Net spin moment per atom and work function of films with (111) faces

Below are 11 films with (111) faces with their net spin moment per atom and work function. All values were calculated with PBE using the unnamed code.

| crystal | crystal structure | film | net moment per atom (μB) | work function (eV) |
|---|---|---|---|---|
| Co(111) | fcc | 4.1 Å | 1.7 | 5.00 |
| FeNi6Pt(111) | – | 8 Å, Fe at the surface | 0.9 | 5.01 |
| Mn3Ga2Fe3(111) | – | 8 Å, Mn at the surface | 2.2 | 4.40 |
| Ga2Fe3Ni3(111) | – | 8 Å, Ni at the surface | 1.1 | 4.72 |
| MnNi6Pt(111) | – | 8 Å, Mn at the surface | 1.0 | 4.92 |
| VPt3(111) | Cu3Au type | 13.6 Å | 0.3 | 5.23 |
| GaFe3(111) | – | 8 Å, Fe at the surface | 1.8 | 4.78 |
| Fe3Ge(111) | Cu3Au type | 10.5 Å | 1.7 | 4.59 |
| Cs2MoCl6(111) | Fm-3m | 18.4 Å | 0.2 | 5.00 |
| Ni3Pt(111) | Cu3Au type | 6.3 Å | 0.7 | 5.15 |
| Ni6PtGe(111) | – | 8 Å, Ge at the surface | 0.4 | 4.90 |

As a rule, a larger net spin moment per atom goes with a smaller work function, though not in every case. Co(111) and Ni6PtGe(111) do not fit. The net spin moment per atom is larger for Co(111) (1.7 μB against 0.4 μB), while the work function of Co(111) is larger (5.00 eV against 4.90 eV).

Likewise, Ni3Pt(111) and Cs2MoCl6(111) do not follow the trend. Of the two, Ni3Pt(111) has the larger net spin moment per atom (0.7 μB against 0.2 μB), while its work function, 5.15 eV, is larger than the 5.00 eV of Cs2MoCl6(111). Of all entries, Mn3Ga2Fe3(111) has the largest net spin moment per atom, at 2.2 μB, and Cs2MoCl6(111) the smallest, at 0.2 μB. The mean net spin moment per atom is 1.7 μB among the 3 crystals that contain gallium and 0.9 μB among the rest.